# A table of density of states near the Fermi level, longitudinal speed of sound and lattice parameter a for crystals of space group P4/mmm

We calculated the density of states near the Fermi level, longitudinal speed of sound and lattice parameter a of 6 crystals of space group P4/mmm using optB88-vdW as implemented in VASP. The table below collects the values.

| crystal | DOS within 0.2 eV of the Fermi level (states/eV per atom) | longitudinal speed of sound (km/s) | a (Å) |
|---|---|---|---|
| TiAl | 0.9 | 7.26 | 2.81 |
| InMo3 | 0.7 | 5.12 | 3.34 |
| AuPd2Sn | 0.6 | 3.65 | 4.29 |
| Ta3In | 0.6 | 4.17 | 3.44 |
| CuPd2Sn | 0.4 | 4.34 | 4.05 |
| AlNi | 0.4 | 6.50 | 2.88 |

The lattice parameter a and the longitudinal speed of sound tended to move in opposite directions in this table. One exception was CuPd2Sn compared with Ta3In. Its lattice parameter a was larger, at 4.05 Å versus 3.44 Å, but its longitudinal speed of sound, at 4.34 km/s, was higher than the 4.17 km/s of Ta3In. The highest longitudinal speed of sound belonged to TiAl (7.26 km/s), the lowest to AuPd2Sn (3.65 km/s).